For 9 crystals that contain titanium, we calculated the densities of states near the Fermi level with AM05 in VASP 6.6.1, and the results are listed in the table. The crystal structures were relaxed beforehand with a different method, r2SCAN. The mean atomic mass in the table is not a calculated result. It follows directly from the chemical formula.

| crystal | structure | DOS within 0.2 eV of the Fermi level (states/eV per atom) | mean atomic mass (u) |
|---|---|---|---|
| Ti3Bi | P6_3/mmc | 1.59 | 88.15 |
| ZrTi2TaN4 | C2/m | 0.41 | 52.99 |
| LaLuTi2O6 | I-42m | 0.58 | 50.56 |
| HfTi3CN3 | R3m | 0.36 | 47.02 |
| Ti3MoCN | Imm2 | 0.49 | 44.26 |
| TiNbN2 | P4/mmm | 0.48 | 42.20 |
| TiSi | Pnma | 0.31 | 37.98 |
| Ti3C2 | P6_3/mmc | 0.36 | 33.52 |
| NaTi2O4 | Imm2 | 0.18 | 26.10 |

You will see that mean atomic mass and density of states near the Fermi level tend to rise together: where the mean atomic mass is higher, the density of states near the Fermi level is mostly higher as well. The tendency does not hold everywhere. Take ZrTi2TaN4 and Ti3MoCN: ZrTi2TaN4 has the higher mean atomic mass, 52.99 u against 44.26 u, but its density of states near the Fermi level of 0.41 states/eV per atom is lower than the 0.49 states/eV per atom of Ti3MoCN. If we sort the table by density of states near the Fermi level, Ti3Bi comes out on top with 1.59 states/eV per atom and NaTi2O4 at the bottom with 0.18 states/eV per atom.